The formation energy, density and volume per atom of 13 crystals of two elements were calculated with Quantum ESPRESSO at the PBEsol level and are collected in the table.

```
crystal	formation energy (eV/atom)	density (g/cm³)	volume per atom (Å³)
IrRu3 (Imm2)	-0.0418	15.26	13.48
Cu5Pt (C2/m)	-0.0689	11.81	12.02
NiRu2 (CdI2 type)	0.1546	11.50	12.56
HgO (zinc blende)	-0.2044	10.19	17.65
NbMo2 (P-3m1)	-0.0883	9.87	15.97
Mo8N5 (P-4m2)	-0.4320	9.50	11.26
Al2Ir (antifluorite)	-0.6562	8.19	16.65
In3Fe (P4_2/mnm)	0.0264	8.17	20.33
PbC5 (P3m1)	1.3562	7.78	9.51
V2C (CdI2 type)	-0.5356	5.97	10.57
GaP (WC type)	0.0700	4.92	17.01
SiN (Pnnm)	-0.9691	2.78	12.56
Li3La (Cu3Au type)	0.3068	2.52	26.34
```

At the top end, PbC5 reaches a formation energy of 1.3562 eV/atom, and at the bottom end SiN has −0.9691 eV/atom. The formation energy and the volume per atom do not appear to be related here in any clear way.